## Data brief on point defects in crystals that contain oxygen: distance to the site's neighbours, change in volume per atom and gap between filled and empty levels

The table holds calculated distance to the site's neighbours, change in volume per atom and gap between filled and empty levels for 9 point defects in crystals that contain oxygen. All runs used LDA in Quantum ESPRESSO.

| crystal | crystal structure | defect | mean distance to neighbours (Å) | change in volume (%) | gap between filled and empty levels (eV) |
|---|---|---|---|---|---|
| Y2Si2O7 | C2/m | 25% Sc | 2.110 | -3.32 | 4.847 |
| ZrO2 | Pca2_1 | 6.25% N | 2.141 | 0.65 | 0.566 |
| Zr2SiGeO8 | I-4 | V-doped, cell of 24 atoms | 2.089 | -3.22 | 0.170 |
| Si3SnO8 | Cmmm | 12.5% N | 1.858 | 1.82 | 0.062 |
| Li2MnO3 | C2/m | Pt-doped, cell of 36 atoms | 2.094 | 4.49 | 0.022 |
| Sc2AlInO6 | R3 | Ti-doped, cell of 40 atoms | 1.996 | 1.37 | 0.000 |
| SrO | rock salt | P-doped, cell of 32 atoms | 2.749 | 4.33 | 0.000 |
| Cu2O | Pn-3m | F-doped, cell of 24 atoms | 1.953 | 2.87 | 0.000 |
| SrTiO3 | P4mm | 25% Sc | 2.020 | 3.53 | 0.000 |

The change in volume per atom and the gap between filled and empty levels tend to move in opposite directions in this table. I note an exception in Pt-doped Li2MnO3 and Ti-doped Sc2AlInO6. The change in volume per atom is 4.49 % for Pt-doped Li2MnO3 and 1.37 % for Ti-doped Sc2AlInO6, and the gap between filled and empty levels is 0.022 eV and 0.000 eV, so the gap between filled and empty levels of Pt-doped Li2MnO3 is larger. For the 3 entries that contain silicon, the mean gap between filled and empty levels comes to 1.693 eV. For the others it is 0.098 eV.